# Calculated mean nearest-neighbour distance and ionisation energy of films that contain bromine

The mean nearest-neighbour distance and ionisation energy shown here for 7 films that contain bromine come from r2SCAN+rVV10 calculations run in the unnamed plane-wave code.

| crystal | crystal structure | film | mean nearest-neighbour distance (Å) | ionisation energy (eV) |
|---|---|---|---|---|
| Cs2TiBr3Cl3(11-20) | R3m | 11.1 Å | 2.674 | 6.8 |
| Cs2PtBr6(110) | – | 8 Å, Br at the surface | 2.746 | 6.7 |
| Cs2PtBr4F2(110) | – | 8 Å, F at the surface | 2.472 | 6.1 |
| Cs2PtI2Br4(110) | – | 8 Å, I at the surface | 2.796 | 5.9 |
| Na3LiAgBr2Cl3(100) | Imm2 | 7.9 Å | 2.616 | 5.8 |
| Zn2AsBr(11-20) | R3m | 10.1 Å | 2.390 | 5.2 |
| RbPb2AsBr2(11-20) | P-6m2 | 4.3 Å | 2.957 | 4.4 |

There is no clear connection between the ionisation energy and the mean nearest-neighbour distance for these crystals. RbPb2AsBr2(11-20) comes out on top for mean nearest-neighbour distance with 2.957 Å, while Zn2AsBr(11-20) sits at the bottom with 2.390 Å.